These are my r2SCAN results from VASP for 8 point defects in crystals that contain sodium, listing the change in volume per atom, distance to the site's neighbours, substitution energy and density of states near the Fermi level of each.

| crystal | crystal structure | defect | change in volume (%) | mean distance to neighbours (Å) | substitution energy (eV) | DOS within 0.4 eV of the Fermi level (states/eV per atom) |
|---|---|---|---|---|---|---|
| Na3In2Ag | Fd-3m | Mg-doped, cell of 24 atoms | 2.26 | 3.01 | 0.05 | 0.331 |
| NaCu2 | cubic Laves | Zn-doped, cell of 24 atoms | 0.88 | 2.55 | -0.36 | 0.280 |
| Na2BrN | P-6m2 | C-doped, cell of 32 atoms | 1.27 | 1.21 | -0.36 | 0.274 |
| NaSn5 | P-42_1m | In-doped, cell of 24 atoms | 0.73 | 3.60 | 0.99 | 0.218 |
| NaAlSi | P4/nmm | Zn-doped, cell of 24 atoms | 0.50 | 2.55 | 0.96 | 0.217 |
| Na2CdPb | F-43m | Sn-doped, cell of 32 atoms | 1.59 | 3.28 | 0.54 | 0.216 |
| Na3InO2 | Pmmm | Cd-doped, cell of 24 atoms | 0.40 | 2.01 | 0.20 | 0.199 |
| NaZnSb | P4/nmm | Ag-doped, cell of 24 atoms | -0.05 | 2.84 | 0.21 | 0.148 |

The density of states near the Fermi level and the change in volume per atom follow each other fairly well: a higher density of states near the Fermi level mostly means a larger change in volume per atom, with some exceptions. It doesn't hold for every pair. For Zn-doped NaCu2 I get a density of states near the Fermi level of 0.280 states/eV per atom and a change in volume per atom of 0.88 %, for Sn-doped Na2CdPb a density of states near the Fermi level of 0.216 states/eV per atom and a change in volume per atom of 1.59 %, so Zn-doped NaCu2 has the higher density of states near the Fermi level but its change in volume per atom is smaller. The density of states near the Fermi level of Zn-doped NaAlSi (0.217 states/eV per atom) is very close to that of Sn-doped Na2CdPb (0.216 states/eV per atom). Their change in volume per atom is not: I get 0.50 % and 1.59 %. Of all the entries, Mg-doped Na3In2Ag comes out with the highest density of states near the Fermi level (0.331 states/eV per atom), while the lowest density of states near the Fermi level belongs to Ag-doped NaZnSb (0.148 states/eV per atom). I treated the defects as neutral and took the pure elements as the reference for exchanged atoms.